### Crystals that contain barium: calculated formation energy, density and mean nearest-neighbour distance

Calculations with MACE-MPA-0 in MACE have given us the formation energy, density and mean nearest-neighbour distance of 11 crystals that contain barium, which are set out in the table below.

| crystal | formation energy (eV/atom) | density (g/cm³) | mean nearest-neighbour distance (Å) |
|---|---|---|---|
| BaSrHfNbO6 (P4/nmm) | -3.191 | 6.885 | 2.23 |
| BaNaHfBiO6 (F-43m) | -2.363 | 7.246 | 2.26 |
| BaSrHfSnO6 (P4mm) | -2.934 | 7.143 | 2.23 |
| BaMg2Bi2 (P-3m1) | -0.614 | 5.789 | 3.08 |
| Ba3Ti2NbO9 (Cmmm) | -3.135 | 6.062 | 2.20 |
| BaPbO3 (I4/mcm) | -1.848 | 7.944 | 2.32 |
| Ba2ScNbO6 (Pmm2) | -3.171 | 5.759 | 2.18 |
| Ba2LaAg5O6 (C2/m) | -1.445 | 7.068 | 2.36 |
| BaHf2PbO6 (Pmm2) | -3.128 | 8.971 | 2.20 |
| Ba2TaBiO6 (Amm2) | -2.609 | 7.285 | 2.17 |
| BaSrTi2O6 (R3m) | -3.257 | 5.353 | 2.05 |

There is a general tendency for the mean nearest-neighbour distance to be larger where the formation energy is higher, even if not every crystal follows it. This tendency does not hold everywhere. Ba2TaBiO6 has a higher formation energy than BaSrHfNbO6 (-2.609 eV/atom against -3.191 eV/atom), yet its mean nearest-neighbour distance of 2.17 Å is smaller than the 2.23 Å of BaSrHfNbO6. Of all the entries, BaMg2Bi2 shows the largest mean nearest-neighbour distance, namely 3.08 Å, and BaSrTi2O6 the smallest, namely 2.05 Å.